### Mean nearest-neighbour distance and net spin moment per atom for a set of crystals that contain ruthenium

This file holds mean nearest-neighbour distance and net spin moment per atom for 16 crystals that contain ruthenium. The values come from PBEsol calculations run in VASP 6.6.1. The column for mean atomic mass is taken from the formula. No calculation was needed for it.

```
crystal        structure  mean atomic mass (u)  mean nearest-neighbour distance (Å)  net moment per atom (μB)
CoRuSi2             P2_1                    54                                2.324                     0.179
Mg2RuO4             Cmce                    31                                1.934                     0.281
Sc2RuBiO6             R3                    50                                2.063                     0.100
Co7Rh3Ru2           P321                    77                                2.470                     0.713
TiV2RuO6              R3                    35                                1.954                     0.399
Al8CoPtRh4Ru2       I4mm                    68                                2.545                     0.024
AlRhRu              Pmmm                    77                                2.502                     0.165
RuRe           CsCl type                   144                                2.645                     0.148
CoIr3Ru2            Amm2                   140                                2.604                     0.141
HfRuPb2O6           C2/m                    79                                2.109                     0.200
PtRuSiGe            P4mm                    99                                2.484                     0.099
TiAl2Ru          Heusler                    51                                2.648                     0.106
Ba2SrRuO6            R-3                    56                                2.115                     0.198
La2GaRuO6         P4/mmm                    54                                2.097                     0.046
Nb3Ru3CN5           P4mm                    55                                2.120                     0.001
CoPdPtRu            Pmmm                   115                                2.649                     0.625
```

The largest net spin moment per atom belongs to Co7Rh3Ru2 (0.713 μB). The smallest net spin moment per atom belongs to Nb3Ru3CN5 (0.001 μB). In this table, the net spin moment per atom says little about the mean nearest-neighbour distance. Of the crystals listed, 5 contain cobalt. On average their net spin moment per atom is 0.336 μB. The other crystals average 0.158 μB.